### Results for films with (001) faces: net spin moment per atom and work function

The table below gives the net spin moment per atom and work function of 8 films with (001) faces, as calculated with WC in GPAW 26.7.0. Before these calculations, the structures were relaxed with PBEsol.

| crystal | crystal structure | film | net moment per atom (μB) | work function (eV) |
|---|---|---|---|---|
| Co(001) | fcc | 5.2 Å | 1.76 | 3.88 |
| MnSi(001) | P2_13 | 6.7 Å | 0.84 | 4.37 |
| AlInCo4Cu2(001) | – | 8 Å, In at the surface | 0.61 | 4.40 |
| Co3Pd2(001) | – | 8 Å, Pd at the surface | 1.25 | 4.49 |
| Fe2Si(001) | I4/mmm | 17.6 Å | 0.87 | 4.64 |
| AlCo2Cu(001) | – | 8 Å, Al at the surface | 0.57 | 4.80 |
| CoNi2H3(001) | – | 11 Å, Co at the surface | 0.27 | 4.93 |
| V4GaS8(001) | F-43m | 9.6 Å | 0.23 | 5.26 |

The net spin moment per atom ranges from 0.23 μB for V4GaS8(001) to 1.76 μB for Co(001). A tendency can be seen for the net spin moment per atom to be smaller where the work function is larger. Against this tendency, Co3Pd2(001) has a larger work function than MnSi(001) (4.49 eV against 4.37 eV) and still a larger net spin moment per atom (1.25 μB against 0.84 μB).